## Net spin moment per atom and volume per atom for crystals of three elements

The table gives net spin moment per atom and volume per atom for 16 crystals of three elements, calculated with PBE+U in VASP. Mean atomic mass is taken from the formula rather than calculated.

```
crystal     structure  net moment per atom (μB)  mean atomic mass (u)  volume per atom (Å³)
Eu4Au9Hg13      P-6m2                      1.09                191.86                 25.11
GdCoSn           Pnma                      2.38                111.63                 20.60
Gd4Ga12Co       Im-3m                      0.00                 89.68                 19.02
SrV2F10            C2                      0.00                 29.19                 17.66
Sr3VO5         I4/mcm                      0.00                 43.76                 15.53
EuCu9Ag2     P6_3/mmc                      0.59                 78.30                 14.93
CaFe4O7          C2/c                      0.00                 31.29                 14.76
EuBe7Au3         R-3c                      0.64                 73.27                 14.53
Nb2Mn3O8         C2/c                      0.00                 36.82                 13.60
NaMn5F12         Cmmm                      1.33                 29.20                 13.55
Mn2Cd3O5          P-1                      0.00                 52.71                 12.80
Fe5PO8             C2                      0.00                 31.30                 10.85
ZrVO4            Pnna                      0.17                 34.36                 10.73
Mg4V2O7          Cmce                      0.00                 23.93                 10.71
LiNiF3            R-3                      0.00                 24.53                 10.66
Mn5Ni3O12        Im-3                      0.05                 32.14                  9.72
```

As a rule, though with exceptions, a crystal with a higher mean atomic mass here also has a larger volume per atom. Mn2Cd3O5 goes against this. Its mean atomic mass is higher than that of SrV2F10 (52.71 u against 29.19 u), yet its volume per atom is smaller (12.80 Å³ against 17.66 Å³).